Below are 9 point defects in crystals that contain cobalt. For each, maximum atomic spin moment, change in volume per atom and density of states near the Fermi level were computed with PBEsol in the unnamed plane-wave code.

```
crystal   crystal structure                      defect  max. spin moment of an atom (μB)  change in volume (%)  DOS within 0.4 eV of the Fermi level (states/eV per atom)
CoSbS                Pmn2_1  Mn-doped, cell of 24 atoms                              1.32                  0.30                                                       0.33
AlFeCo2             Heusler  Ga-doped, cell of 32 atoms                              2.75                  0.06                                                       0.45
Co3RuSi4                 R3  Ge-doped, cell of 32 atoms                              0.28                  0.70                                                       0.52
TaAlCo2             Heusler   V-doped, cell of 32 atoms                              0.98                 −1.16                                                       0.58
MnAlCo2             Heusler                    6.25% Ni                              2.66                  0.36                                                       0.61
CoCu4                  C2/m                    4.17% Ni                              1.39                 −0.34                                                       0.73
MnFe2Co                P4mm                    12.5% Ti                              2.60                  0.98                                                       0.90
Co2Si                  Pnma  Ni-doped, cell of 24 atoms                              0.40                  0.28                                                       0.95
Co                      hcp                    2.78% Zn                              1.67                  0.58                                                       0.96
```

In this table the change in volume per atom neither rises nor falls with the density of states near the Fermi level in any clear way. The 3 crystals that contain aluminium have a mean change in volume per atom of −0.25 %. The others average 0.42 %.